For 9 crystals with the rutile structure we calculated the lattice parameter a, density and band gap with rev-vdW-DF2 in CP2K, and the results are in the table below.

```
crystal,a (Å),density (g/cm³),band gap (eV)
GeO2,4.480,5.92,1.04
IrO2,4.496,11.60,0.00
SnO2,4.822,6.55,0.38
TiO2,4.620,4.19,1.78
IrSe2,5.675,9.18,0.00
SiO2,4.214,4.16,5.04
IrS2,5.345,8.04,0.00
Zr2N,5.426,6.70,0.00
MgH2,4.515,1.40,3.71
```

The largest lattice parameter a in the table belongs to IrSe2 (5.675 Å), the smallest lattice parameter a to SiO2 (4.214 Å). On the whole, the lattice parameter a and the band gap move in opposite directions: a larger lattice parameter a tends to come with a smaller band gap. SnO2 and IrO2 go the other way. Although the lattice parameter a of SnO2 (4.822 Å) is larger than that of IrO2 (4.496 Å), the band gap of SnO2 (0.38 eV) is larger than that of IrO2 (0.00 eV). Likewise, MgH2 has the larger lattice parameter a when set against GeO2 (4.515 Å and 4.480 Å), yet its band gap is larger, with 3.71 eV for MgH2 and 1.04 eV for GeO2. Looking at the 5 crystals that contain oxygen, their lattice parameter a averages 4.526 Å. The other crystals average 5.240 Å.